Here we compare 8 point defects in crystals that contain aluminium in terms of their gap between filled and empty levels and outward shift of the neighbours. The values were computed with PBE+D3(BJ), using the unnamed code.

| crystal | crystal structure | defect | gap between filled and empty levels (eV) | mean outward shift of neighbours (Å) |
|---|---|---|---|---|
| AlInSe2 | Cm | Al-on-In antisite (site 1 of 3), cell of 36 atoms | 1.19 | −0.16 |
| Al4Se3S | P3m1 | Se-on-S antisite, cell of 32 atoms | 1.10 | 0.05 |
| AlCl3 | C2/m | Cl vacancy (site 2 of 2), +2.4% biaxial strain in the (001) plane, cell of 31 atoms | 0.98 | 0.00 |
| Al8Se7S | Cm | Se vacancy (site 3 of 7), cell of 31 atoms | 0.69 | −0.27 |
| AlB2PN2 | Cm | Al vacancy, cell of 35 atoms | 0.00 | 0.03 |
| Al6Se5S | Cm | Al vacancy (site 6 of 6), cell of 35 atoms | 0.00 | −0.67 |
| Al2TeSe | R3m | Al vacancy (next to 1 Al and 3 Te), cell of 51 atoms | 0.00 | −0.69 |
| Al2SeS | P-6m2 | Al-on-S antisite, cell of 72 atoms | 0.00 | 0.39 |

In this table, the outward shift of the neighbours and the gap between filled and empty levels show no clear relation to each other.